I ran LDA calculations in VASP for 14 crystals that contain niobium. The table gives their volume per atom, density of states near the Fermi level and formation energy. The mean atomic mass is simply taken from the composition. Measured volumes are usually slightly larger than those from LDA. So the densities here are probably slightly too high.

```
crystal                mean atomic mass (u)  volume per atom (Å³)  DOS within 0.2 eV of the Fermi level (states/eV per atom)  formation energy (eV/atom)
NbVS4 (P-6m2)                          45.3                 17.26                                                      0.869                     -1.1016
Ta2Nb2SiC3 (R3m)                       76.5                 12.31                                                      0.525                     -0.5717
NbMoSiC (Pmm2)                         57.2                 13.15                                                      0.463                     -0.1398
Lu2ScNb (Pmm2)                        122.0                 22.36                                                      1.168                      0.1695
Ba2TiNbO6 (Fm-3m)                      51.1                 12.84                                                      0.203                     -3.4363
TaNbVN3 (P3m1)                         61.1                  9.79                                                      0.128                     -1.5322
Nb4ZnPt (C2/m)                        105.3                 16.34                                                      0.871                     -0.1035
Nb6CN2 (P312)                          66.4                 13.35                                                      0.339                     -0.9595
NbN (P6_3/mmc)                         53.5                 10.66                                                      0.509                     -1.2835
NbMoCN (Pm)                            53.7                 10.27                                                      0.537                     -0.7225
TiTaNbC3 (I4mm)                        59.6                 10.51                                                      0.323                     -0.7785
NbNiSi (half-Heusler)                  59.9                 14.46                                                      0.897                     -0.4431
NbMoB4 (Pmmm)                          38.7                  8.79                                                      0.398                     -0.5453
Nb2AlN (P6_3/mmc)                      56.7                 13.68                                                      0.280                     -0.8969
```

Crystals with a higher density of states near the Fermi level mostly have a higher formation energy as well. It is a tendency, not a strict rule. Against this, NbVS4 has a higher density of states near the Fermi level than NbMoB4 (0.869 states/eV per atom against 0.398 states/eV per atom). Its formation energy, -1.1016 eV/atom, is lower than that of NbMoB4, -0.5453 eV/atom. NbN and TiTaNbC3 form a further exception. NbN has 0.509 states/eV per atom for its density of states near the Fermi level and TiTaNbC3 has 0.323 states/eV per atom, so the density of states near the Fermi level of NbN is higher. Even so, NbN has a formation energy of -1.2835 eV/atom, which is lower than the -0.7785 eV/atom of TiTaNbC3.